**Crystals of space group C2/c and their volume per atom and band gap on the k-point mesh**

This table presents the volume per atom and band gap on the k-point mesh of 9 crystals of space group C2/c. The values were computed with PBE+U using VASP 6.6.1. Gaps under 0.1 eV are given as zero. The mean atomic mass given in the table is derived from the composition rather than from the calculations.

```
crystal     mean atomic mass (u)  volume per atom (Å³)  gap on the k-point mesh (eV)
Li5VO5                      15.1                   9.8                          2.71
K3NaMnO4                    28.8                  20.0                          0.44
KFeNiF6                     29.7                  15.6                          3.29
Na2FeSe2O8                  29.8                  14.4                          2.21
LiNiMo2O8                   32.1                  11.2                          0.00
CaNbCoO5                    34.0                  13.4                          1.29
Na4VBiO6                    37.3                  12.7                          0.55
RbNaCoO2                    39.9                  16.4                          1.50
MgTa2Ni2O8                  48.6                  11.3                          3.55
```

The values of the volume per atom and the band gap on the k-point mesh vary independently of each other in this table, as far as can be seen.